For 9 films with (001) faces that contain chlorine, mean nearest-neighbour distance, ionisation energy, band gap and surface energy were computed with GPAW 26.7.0 at the PBEsol level and are collected below.

| crystal | crystal structure | film | mean nearest-neighbour distance (Å) | ionisation energy (eV) | band gap (eV) | surface energy (J/m²) |
|---|---|---|---|---|---|---|
| CdBiS2Cl(001) | Pnma | 6.3 Å | 2.5940 | 5.446 | 1.06 | 0.50 |
| BaCl2(001) | Pnma | 14.0 Å | 3.0433 | 6.628 | 5.09 | 0.28 |
| LiCl(001) | rock salt | 12.7 Å | 2.4983 | 7.042 | 5.91 | 0.17 |
| NaCl(001) | rock salt | 11.2 Å | 2.7749 | 6.721 | 5.05 | 0.17 |
| CsAgCl2(001) | Cmcm | 11.1 Å | 2.7422 | 5.447 | 2.69 | 0.15 |
| KCl(001) | rock salt | 18.7 Å | 3.1026 | 6.254 | 5.05 | 0.13 |
| RbCl(001) | rock salt | 6.5 Å | 3.2203 | 6.040 | 4.82 | 0.11 |
| CsCl(001) | rock salt | 3.4 Å | 3.4438 | 5.690 | 4.52 | 0.11 |
| KClO4(001) | Pnma | 10.9 Å | 1.6862 | 7.434 | 5.68 | 0.11 |

We find the smallest band gap for CdBiS2Cl(001), 1.06 eV, and the largest for LiCl(001), 5.91 eV. A higher ionisation energy mostly goes with a larger band gap, though not in every case. This does not hold for NaCl(001) and BaCl2(001): NaCl(001) has the higher ionisation energy (6.721 eV against 6.628 eV), but its band gap is smaller (5.05 eV against 5.09 eV).